**Computed density of states near the Fermi level and density for crystals that contain silver**

The following table gives calculated density of states near the Fermi level and density for 11 crystals that contain silver. The calculations used rSCAN and were carried out in VASP.

| crystal | structure | DOS within 0.2 eV of the Fermi level (states/eV per atom) | density (g/cm³) |
|---|---|---|---|
| AgW3 | R-3m | 0.55 | 17.23 |
| Al2NiAg | Heusler | 0.22 | 6.63 |
| LiAlAg2 | Heusler | 0.26 | 6.67 |
| Al2CuAg | P-6m2 | 0.22 | 6.30 |
| Al4CoAgRu2 | R-3m | 0.39 | 7.45 |
| HfAg | P4/nmm | 0.51 | 12.39 |
| In3Ag2Sn | C2/m | 0.40 | 8.25 |
| InAg3 | Cu3Au type | 0.29 | 9.94 |
| Ag3Sb | Cu3Au type | 0.28 | 9.62 |
| Ag3Sn | Pmmn | 0.27 | 9.81 |
| Cu3Ag | Cmmm | 0.29 | 9.52 |

Averaged over the 4 crystals that contain aluminium, the density of states near the Fermi level is 0.27 states/eV per atom, compared with 0.37 states/eV per atom for the remaining crystals. Sorting by density of states near the Fermi level and by density gives broadly similar orders, since crystals with a higher density of states near the Fermi level tend to have a higher density. When Al4CoAgRu2 and Ag3Sn are compared, the tendency is reversed: Al4CoAgRu2 has the higher density of states near the Fermi level, 0.39 states/eV per atom against 0.27 states/eV per atom, yet its density is lower, 7.45 g/cm³ against 9.81 g/cm³. In3Ag2Sn and InAg3 are a further exception. The density of states near the Fermi level is higher for In3Ag2Sn (0.40 states/eV per atom) than for InAg3 (0.29 states/eV per atom), but the density does not follow, since 8.25 g/cm³ for In3Ag2Sn is lower than 9.94 g/cm³ for InAg3.